### Table of densities of states near the Fermi level for crystals of space group P-3m1 that contain tellurium

I calculated the densities of states near the Fermi level for 8 crystals of space group P-3m1 that contain tellurium with LDA, using GPAW, and list the results below. Unlike the other columns, the mean atomic mass is fixed by the formula.

```
crystal   DOS within 0.2 eV of the Fermi level (states/eV per atom)  mean atomic mass (u)
Nb2Te                                                           1.0                 104.5
MnCdTe2                                                         0.7                 105.6
AlAuTe2                                                         0.4                 119.8
ZrSnTe4                                                         0.4                 120.1
GaAuTe2                                                         0.4                 130.5
ZnPb2Te3                                                        0.1                 143.8
Ta2Te                                                           0.8                 163.2
W2Te                                                            0.9                 165.1
```

I find the largest value of density of states near the Fermi level for Nb2Te, 1.0 states/eV per atom, and the smallest for ZnPb2Te3, 0.1 states/eV per atom. The mean atomic mass and the density of states near the Fermi level do not follow each other in any clear way here.